Volume per atom and lattice parameter c of crystals of space group I-42d that contain phosphorus

Each row is one of 7 crystals of space group I-42d that contain phosphorus. The columns give volume per atom and lattice parameter c. Every value was calculated with LDA, using VASP 6.6.1.

\begin{tabular}{lrr}
\hline
crystal & volume per atom (Å³) & c (Å) \\
\hline
CuPN2 & 9.25 & 7.745 \\
AgPN2 & 10.62 & 7.522 \\
ZnSiP2 & 18.38 & 10.402 \\
ZnGeP2 & 19.27 & 10.640 \\
MgSiP2 & 20.37 & 10.070 \\
ZnSnP2 & 21.79 & 11.198 \\
CdGeP2 & 21.80 & 10.829 \\
\hline
\end{tabular}

Sorting by lattice parameter c roughly sorts by volume per atom too. The crystals with a larger lattice parameter c mostly show a larger volume per atom. CuPN2 goes against this trend. Its lattice parameter c is larger than that of AgPN2, 7.745 Å against 7.522 Å. Yet its volume per atom is smaller, 9.25 Å³ against 10.62 Å³.